## The elastic constant C12, elastic constant C33, minimum optical phonon frequency and density of crystals of space group P4/mmm from calculation

The following table gives 10 crystals of space group P4/mmm together with their elastic constant C12, elastic constant C33, minimum optical phonon frequency and density, as obtained from PET-OMAD-S calculations run in UPET.

| crystal | C12 (GPa) | C33 (GPa) | min. optical phonon at Γ (cm⁻¹) | density (g/cm³) |
|---|---|---|---|---|
| KN3 | 7 | 87.15 | 92.40 | 1.98 |
| ZnHgS2 | 63 | 132.55 | -65.16 | 7.54 |
| Zr2CN | 171 | 501.97 | 208.81 | 7.08 |
| Ta5W4Mo | 188 | 312.69 | 37.66 | 17.49 |
| TiTa2Al | 165 | 218.85 | 110.91 | 10.81 |
| Ti2TaBi | 111 | 167.88 | 97.29 | 10.86 |
| In2Pt8Bi | 158 | 221.60 | 44.77 | 17.58 |
| Sc6CdB2Sb | 29 | 176.50 | 76.50 | 4.46 |
| GeSnTeSe | 64 | 148.88 | -116.76 | 6.24 |
| Co2NiSi3 | 227 | 224.56 | 103.10 | 6.82 |

Crystals with a higher elastic constant C33 tend to have a higher elastic constant C12 as well, although the trend is not strict. Look at Zr2CN and Co2NiSi3 to see that the rule is not strict: Zr2CN has a higher elastic constant C33 (501.97 GPa against 224.56 GPa), but a lower elastic constant C12 (171 GPa against 227 GPa). The elastic constant C33 ranges from 87.15 GPa for KN3 up to 501.97 GPa for Zr2CN.

A negative value in the phonon table should not be read as a real frequency below zero. It stands for an imaginary frequency, and that is a sign that the structure is unstable in this form.